Overview of the calculated maximum atomic spin moment and change in volume per atom of point defects in crystals that contain oxygen

Listed below are the maximum atomic spin moment and change in volume per atom of 10 point defects in crystals that contain oxygen, as calculated with r2SCAN using the unnamed code.

| crystal | crystal structure | defect | max. spin moment of an atom (μB) | change in volume (%) |
|---|---|---|---|---|
| Mg2SiSnO6 | R3 | Al-doped, cell of 70 atoms | 0.051 | 0.75 |
| YGaO3 | P6_3cm | Pb-doped, cell of 30 atoms | 0.210 | 4.21 |
| MgSiO3 | C2/c | Bi-doped, cell of 40 atoms | 0.268 | 5.02 |
| AlCuO2 | P6_3/mmc | Pd-doped, cell of 32 atoms | 0.349 | 0.67 |
| TiO2 | C2/m | 12.5% N | 0.597 | 1.73 |
| SnSiO4 | Cmmm | 6.25% N | 0.665 | 0.94 |
| CaV2O5 | Pmmn | In-doped, cell of 32 atoms | 0.777 | 1.69 |
| HfO2 | P4_2/nmc | 25% W | 1.105 | −2.34 |
| VO2 | P4_2/mnm | Cd-doped, cell of 24 atoms | 1.350 | 8.43 |
| TiNiO3 | R-3 | Cr-doped, cell of 40 atoms | 2.395 | 0.06 |

The change in volume per atom is largest for Cd-doped VO2 (8.43 %) and smallest for HfO2 with 25% W (−2.34 %). The change in volume per atom does not follow the maximum atomic spin moment in any clear way for these crystals.